**Elastic constant C11, shear modulus, elastic constant C44 and bulk modulus of crystals with the zinc-blende structure**

Below you'll find the elastic constant C11, shear modulus, elastic constant C44 and bulk modulus of 13 crystals with the zinc-blende structure. Everything was calculated in VASP 6.6.1 at the AM05 level.

```
crystal  C11 (GPa)  shear modulus (GPa)  C44 (GPa)  bulk modulus (GPa)
HgSe         58.83                 15.3       23.5               48.05
CdS          72.52                 18.8       27.7               58.48
ZnSe         87.18                 29.3       39.9               62.51
GeSn         80.57                 30.7       37.9               50.73
GaSb         78.44                 30.8       38.2               48.73
ZnS         104.44                 35.2       48.6               75.44
ZnO         167.01                 40.5       65.8              140.97
GaAs        107.93                 43.5       55.1               67.20
BeSe        129.20                 53.8       66.7               77.26
InN         171.10                 53.8       81.5              132.59
SiGe        136.70                 56.8       68.8               79.81
BSb         192.65                 86.5      104.2              105.21
AlN         287.48                119.5      180.2              200.98
```

There's a general trend here: the higher the bulk modulus, the higher the elastic constant C11, more or less. One exception is ZnO against BSb: ZnO has the higher bulk modulus (140.97 GPa versus 105.21 GPa), but its elastic constant C11 is lower, 167.01 GPa versus 192.65 GPa. AlN has the highest bulk modulus here, 200.98 GPa. At the other end is HgSe, with 48.05 GPa. Here's a series where only one element changes down the group: ZnO 140.97 GPa, ZnS 75.44 GPa, ZnSe 62.51 GPa. Bulk modulus goes down at each step.